## Calculated shear modulus, bulk modulus, density and mean nearest-neighbour distance for crystals of space group Cm

The table lists the shear modulus, bulk modulus, density and mean nearest-neighbour distance of 12 crystals of space group Cm, all calculated with GFN1-xTB in tblite.

```
crystal     shear modulus (GPa)  bulk modulus (GPa)  density (g/cm³)  mean nearest-neighbour distance (Å)
Si5Ge5Sn2                  33.3                  71             4.21                               2.4684
ZrNbMo4S12                 21.8                  51             4.94                               2.4532
AlGa2As2P                  32.1                  60             4.23                               2.4086
Ga3In3AsP5                 29.2                  69             4.48                               2.4547
Si2Ge3C5                  111.3                 171             4.57                               1.8472
Al6SbAs4P                  27.8                  69             3.85                               2.3952
Al8SbP7                    35.0                  70             2.64                               2.3937
HfTiSi8C10                 91.2                 180             4.04                               1.9293
Al4GaInP6                  34.1                  70             2.97                               2.4077
Si5Sn2Pb                   20.8                  54             4.72                               2.4975
AlInP2                     30.4                  69             3.56                               2.4235
AlGa2In3P6                 31.8                  70             4.03                               2.4385
```

The table shows a tendency for the shear modulus to rise along with the bulk modulus. Si5Ge5Sn2 and Al8SbP7 go against this tendency. Si5Ge5Sn2 has the higher bulk modulus (71 GPa against 70 GPa), yet its shear modulus, 33.3 GPa, is lower than that of Al8SbP7, 35.0 GPa. The bulk modulus is highest for HfTiSi8C10 at 180 GPa and lowest for ZrNbMo4S12 at 51 GPa.

Whether each of these crystals can actually be made is not settled by such calculations, and some are known only on paper.